For this numerical experiment the change in volume per atom, distance to the site's neighbours and density of states near the Fermi level of 10 point defects in crystals that contain platinum were calculated with rSCAN, using VASP, and the results are collected in the following table.

```
crystal       crystal structure                                         defect  change in volume (%)  mean distance to neighbours (Å)  DOS within 0.4 eV of the Fermi level (states/eV per atom)
NiPt3Si4                     Pm                                         25% Sb                  9.52                            2.765                                                      0.303
Pt2WMo                     Pmm2                                         25% Au                  1.62                            2.801                                                      0.606
PdPtSi2                  P2_1/m  25% Al, −2% biaxial strain in the (100) plane                  0.30                            2.598                                                      0.208
PtSn                  NiAs type                     Au-doped, cell of 32 atoms                  0.71                            2.803                                                      0.347
Al3CuPt                   P-3m1                     Pb-doped, cell of 30 atoms                  2.58                            2.903                                                      0.206
Hg4Pt                     Im-3m                                         25% Mg                 -3.14                            2.625                                                      0.190
Ni5Pt3Si2Ge2               P3m1                                       16.7% Zn                 -1.05                            2.632                                                      0.370
In2Pt              antifluorite                                         25% Sn                  6.73                            2.973                                                      0.304
V3Pt                      Pm-3n                                       16.7% Hf                  6.89                            2.854                                                      1.081
Pt3Rh                Cu3Au type                                       16.7% Pd                 -0.47                            2.760                                                      1.555
```

The change in volume per atom spans a range from -3.14 % for Hg4Pt with 25% Mg up to 9.52 % for NiPt3Si4 with 25% Sb. Crystals with a larger distance to the site's neighbours tend to have a larger change in volume per atom as well, although the trend is not strict. One pair that departs from this trend is Pb-doped Al3CuPt and NiPt3Si4 with 25% Sb. Although the distance to the site's neighbours of Pb-doped Al3CuPt is larger (2.903 Å compared with 2.765 Å), its change in volume per atom of 2.58 % is smaller than the 9.52 % found for NiPt3Si4 with 25% Sb.